This entry collects calculated values of the defect formation energy, outward shift of the neighbours and maximum shift of a host atom for 6 magnesium vacancies in crystals that contain selenium. All calculations were carried out in UPET at the PET-OMat-S+D3(BJ) level.

```
crystal       crystal structure                                                defect  defect formation energy (eV)  mean outward shift of neighbours (Å)  max. shift of a host atom (Å)
MgCd2Te2Se                 P3m1                          Mg vacancy, cell of 23 atoms                         3.836                                  −0.1                           0.41
Mg2SeS                    P-4m2                          Mg vacancy, cell of 31 atoms                         5.303                                  −0.3                           0.72
Mg3TeSeS                   P3m1  Mg vacancy (next to 1 Se and 3 Te), cell of 53 atoms                         2.875                                  −0.3                           0.38
Mg2Cd3Te3Se2                 Cm  Mg vacancy (next to 3 Se and 1 Te), cell of 29 atoms                         3.933                                  −0.2                           0.40
MgCdSe2                    P3m1                          Mg vacancy, cell of 35 atoms                         4.538                                  −0.2                           0.37
MgZnSe2                    P3m1                          Mg vacancy, cell of 35 atoms                         4.542                                  −0.2                           0.28
```

For this set of crystals, knowing the maximum shift of a host atom gives little indication of the outward shift of the neighbours. Of all entries, the maximum shift of a host atom is largest for the Mg vacancy in Mg2SeS and smallest for the Mg vacancy in MgZnSe2, the values being 0.72 Å and 0.28 Å respectively.

The defects are neutral, and their energies refer to atoms exchanged with the pure elements.